**Data on crystals of space group Pmn2_1 that contain oxygen: band gaps**

This table collects calculated band gaps for 10 crystals of space group Pmn2_1 that contain oxygen, obtained with LDA as implemented in CP2K. The mean atomic mass is not a result of the calculations but follows directly from the formula.

```
crystal    mean atomic mass (u)  band gap (eV)
SiGeO4                       27           3.28
GeSnO4                       43           1.28
SnO                          67           1.17
PbO                         112           1.58
Ca3MgOF6                     25           4.67
LaIn2BiO6                    67           2.75
SnSiO4                       35           2.31
HgSO4                        49           1.47
GaHO2                        26           3.55
TiGeO4                       31           1.60
```

There is a tendency for the band gap to be smaller where the mean atomic mass is higher. For LaIn2BiO6 and GeSnO4, the tendency is reversed. Although LaIn2BiO6 has the higher mean atomic mass (67 u against 43 u), its band gap of 2.75 eV is larger than that of GeSnO4, 1.28 eV. A mean band gap of 1.59 eV holds for the 3 crystals that contain tin, against 2.70 eV for all others. For band gap, the extremes are Ca3MgOF6 with 4.67 eV and SnO with 1.17 eV.